## Poisson's ratio, formation energy and transverse speed of sound of crystals that contain lead

For 13 crystals that contain lead, the Poisson's ratio, formation energy and transverse speed of sound given below were calculated with SevenNet-l3i5 using SevenNet 0.13.0.

| crystal | Poisson's ratio | formation energy (eV/atom) | transverse speed of sound (km/s) |
|---|---|---|---|
| PtPb2 (P31m) | 0.35 | -0.17 | 0.8 |
| MgCdPb2As4 (I-4) | 0.38 | -0.07 | 1.5 |
| ZnSn2PbO4 (I4mm) | 0.32 | -1.22 | 1.5 |
| PbSe (rock salt) | 0.30 | -0.57 | 1.6 |
| SnPb4Se5 (I4/mmm) | 0.30 | -0.54 | 1.7 |
| Pb2SeS (R-3m) | 0.30 | -0.55 | 1.7 |
| HfTi2Pb3O9 (P4mm) | 0.30 | -2.39 | 1.8 |
| Ti2SnPb3O9 (Pmm2) | 0.29 | -2.01 | 2.0 |
| AlGa3Pb2O8 (P1) | 0.27 | -1.88 | 2.3 |
| Zn3PbS4 (Pm-3m) | 0.32 | -0.37 | 2.3 |
| BaHf2PbO6 (Pmm2) | 0.27 | -2.97 | 2.9 |
| BaSn2PbO6 (Amm2) | 0.26 | -1.77 | 3.0 |
| TiSnPb2O6 (P4/mmm) | 0.28 | -1.82 | 3.1 |

Crystals with a higher Poisson's ratio generally have a lower transverse speed of sound. The tendency does not hold for Zn3PbS4 and PbSe: the Poisson's ratio of Zn3PbS4 is higher (0.32 against 0.30), while its transverse speed of sound is higher (2.3 km/s against 1.6 km/s).